Table of minimum direct gaps for crystals of the NiAs type

The table below lists the minimum direct gaps of 6 crystals of the NiAs type, calculated with PBE in FLEUR. Before these calculations, the structures had been relaxed with PBEsol. The mean atomic mass is not a result of the calculations. It follows directly from the formula.

| crystal | minimum direct gap (eV) | mean atomic mass (u) |
|---|---|---|
| BN | 5.255 | 12.41 |
| GaN | 1.725 | 41.87 |
| CdS | 0.752 | 72.23 |
| AlN | 5.095 | 20.49 |
| MgS | 3.623 | 28.18 |
| BeS | 3.502 | 20.54 |

In most cases, the crystal with the larger minimum direct gap has the lower mean atomic mass. Against the tendency, the mean atomic mass of MgS is higher than that of BeS (28.18 u against 20.54 u), even though MgS has the larger minimum direct gap (3.623 eV against 3.502 eV). For BN 5.255 eV, AlN 5.095 eV, GaN 1.725 eV, where one element moves down a group, the minimum direct gap falls at every step. Of all entries, BN has the largest minimum direct gap (5.255 eV), while CdS has the smallest (0.752 eV).